Notes on defect formation energy, maximum gap near the Fermi level and maximum shift of a host atom in gallium interstitials

Calculated defect formation energy, maximum gap near the Fermi level and maximum shift of a host atom for 8 gallium interstitials (PBEsol, the unnamed code).

| crystal | crystal structure | defect | defect formation energy (eV) | max. gap near the Fermi level (eV) | max. shift of a host atom (Å) |
|---|---|---|---|---|---|
| GaP | C2/m | Ga interstitial, −1% biaxial strain in the (11-20) plane, cell of 37 atoms | 2.7 | 0.75 | 0.199 |
| Ga3InN4 | P6_3mc | Ga interstitial, cell of 49 atoms | 6.4 | 1.06 | 1.190 |
| Al4GaInN6 | Cm | Ga interstitial, cell of 25 atoms | 7.9 | 1.01 | 1.176 |
| Y3Al2GaIn2N8 | Cm | Ga interstitial, cell of 33 atoms | 5.0 | 0.51 | 1.395 |
| Sc2GaInO6 | R3 | Ga interstitial, cell of 41 atoms | 5.3 | 2.09 | 1.589 |
| Al4GaSb5 | R3m | Ga interstitial, cell of 41 atoms | 1.5 | 0.66 | 0.113 |
| Al4GaSbAs4 | R3m | Ga interstitial, cell of 41 atoms | 1.9 | 0.66 | 0.143 |
| Ga3AsN2 | Cmc2_1 | Ga interstitial, cell of 37 atoms | 5.1 | 0.67 | 0.625 |

The largest maximum shift of a host atom in the table is that of the Ga interstitial in Sc2GaInO6 (1.589 Å), the smallest that of the Ga interstitial in Al4GaSb5 (0.113 Å). Most crystals with a higher defect formation energy have a larger maximum shift of a host atom too, but the trend is not strict. Against the trend, the Ga interstitial in Al4GaInN6 has a maximum shift of a host atom of 1.176 Å, smaller than the 1.395 Å of the Ga interstitial in Y3Al2GaIn2N8, even though its defect formation energy of 7.9 eV is higher than the 5.0 eV of the Ga interstitial in Y3Al2GaIn2N8. Taking only the 4 crystals that contain indium gives a mean maximum shift of a host atom of 1.337 Å. All other entries give 0.270 Å. Note on defects: neutral, and energies for atoms swapped with the pure elements.